### Calculated values of volume per atom, density of states near the Fermi level, density and c-axis Drude plasma energy for crystals of space group I4/mmm that contain platinum

Using VASP, we computed the volume per atom, density of states near the Fermi level, density and c-axis Drude plasma energy of 19 crystals of space group I4/mmm that contain platinum at the PBEsol level. The results are listed in the table.

\begin{tabular}{lrrrr}
\hline
crystal & volume per atom (Å³) & DOS within 0.2 eV of the Fermi level (states/eV per atom) & density (g/cm³) & c-axis Drude plasma energy (eV) \\
\hline
Pt & 15.2 & 1.1 & 21.3 & 10.57 \\
Pt2Si & 15.3 & 0.2 & 15.1 & 9.14 \\
PtRhRu2 & 13.8 & 1.2 & 15.1 & 8.95 \\
PtRh3 & 13.9 & 1.5 & 15.1 & 8.60 \\
PdPt2 & 14.8 & 1.9 & 18.5 & 7.64 \\
Cu3Pt & 12.4 & 0.3 & 12.9 & 6.76 \\
Ag3Pt & 16.1 & 0.3 & 13.4 & 6.68 \\
PdPt3 & 14.9 & 1.8 & 19.3 & 6.35 \\
Pd3Pt & 14.6 & 2.0 & 14.6 & 6.31 \\
Fe2PdPt & 13.3 & 0.6 & 12.9 & 5.92 \\
Fe2NiPt & 12.1 & 0.6 & 12.5 & 5.81 \\
CuPt2 & 13.8 & 1.2 & 18.1 & 5.31 \\
Ta2PtRu & 15.7 & 0.7 & 17.4 & 4.94 \\
Cu2PtRh & 12.9 & 1.5 & 13.6 & 4.87 \\
AgPt2 & 15.5 & 1.2 & 17.8 & 4.51 \\
Ti2AlPt & 15.2 & 1.2 & 8.7 & 4.50 \\
Pt3Re & 14.7 & 0.7 & 21.7 & 4.13 \\
Pt3W & 15.0 & 0.7 & 21.3 & 4.02 \\
Pt3Mo & 14.9 & 0.8 & 19.0 & 4.01 \\
\hline
\end{tabular}

Among the crystals considered, Pt has the highest c-axis Drude plasma energy (10.57 eV), whereas Pt3Mo has the lowest c-axis Drude plasma energy (4.01 eV). The c-axis Drude plasma energy and the density vary largely independently of one another in the present data. AgPt2 and Ti2AlPt have nearly the same c-axis Drude plasma energy (4.51 eV and 4.50 eV) but clearly different values of the density (17.8 g/cm³ and 8.7 g/cm³).